For this report, 9 gold-doped crystals that contain silver were studied. Their substitution energy and density of states near the Fermi level, as calculated with PBEsol in Quantum ESPRESSO, are shown in the table.

| crystal | crystal structure | defect | substitution energy (eV) | DOS within 0.4 eV of the Fermi level (states/eV per atom) |
|---|---|---|---|---|
| Ag | hcp | Au-doped, cell of 36 atoms | -0.171 | 0.293 |
| AgW4 | I4/mmm | Au-doped, cell of 25 atoms | -0.766 | 0.814 |
| Na3In2Ag | Fd-3m | Au-doped, cell of 24 atoms | -0.551 | 0.343 |
| ScAg | CsCl type | Au-doped, cell of 32 atoms | -1.103 | 1.002 |
| InCu2Ag3 | P-6m2 | Au-doped, cell of 24 atoms | -0.202 | 0.282 |
| TaAlNiAg | F-43m | Au-doped, cell of 32 atoms | 0.504 | 0.543 |
| Al2CoAg | P4/mmm | Au-doped, −3% biaxial strain in the (001) plane, cell of 32 atoms | -0.479 | 0.413 |
| Ag5Pb2O6 | P-31m | Au-doped, cell of 26 atoms | 0.808 | 0.116 |
| Al2CuAg | P4mm | Au-doped, cell of 32 atoms | -0.460 | 0.394 |

Crystals with a higher substitution energy mostly have a lower density of states near the Fermi level, although this is a tendency and not a strict rule. Au-doped TaAlNiAg departs from this tendency: its substitution energy is higher than that of Au-doped Na3In2Ag (0.504 eV against -0.551 eV), yet its density of states near the Fermi level is higher (0.543 states/eV per atom against 0.343 states/eV per atom). Of the crystals in the table, Au-doped ScAg has the highest density of states near the Fermi level, at 1.002 states/eV per atom, and Au-doped Ag5Pb2O6 has the lowest density of states near the Fermi level, at 0.116 states/eV per atom. The defects are neutral, and their energies are given for atoms exchanged with the pure elements.